# Calculated volume per atom, elastic constant C11 and Young's modulus for crystals that contain tungsten

The table below gives the volume per atom, elastic constant C11 and Young's modulus of 10 crystals that contain tungsten, as calculated with PET-OMat-S in UPET.

```
crystal    structure  volume per atom (Å³)  C11 (GPa)  Young's modulus (GPa)
ZrWS8           P422                 19.03        159                 122.46
TaNb2W5       I4/mmm                 16.85        382                 224.74
Ti2Al9W       P4/mmm                 15.64        144                 131.10
NbAl6W        P4/mmm                 15.59        184                 195.04
RhW           P4/mmm                 14.95        575                 372.80
Pt3Ru3W2       P-6m2                 14.84        459                 356.45
Ir7W           Fm-3m                 14.65        548                 509.71
Zr2Fe8WMo       P3m1                 13.24        177                 150.41
Ta2WMoN4       P-6m2                 10.62        601                 460.40
Cr2W2PN3        P3m1                 10.26        412                 393.46
```

Where the elastic constant C11 is higher, the Young's modulus is mostly higher too. This does not hold for ZrWS8 and Ti2Al9W. The elastic constant C11 of ZrWS8 is higher (159 GPa against 144 GPa), but its Young's modulus is lower, at 122.46 GPa against 131.10 GPa. Of all crystals listed, Ir7W has the highest Young's modulus, at 509.71 GPa, and ZrWS8 the lowest, at 122.46 GPa.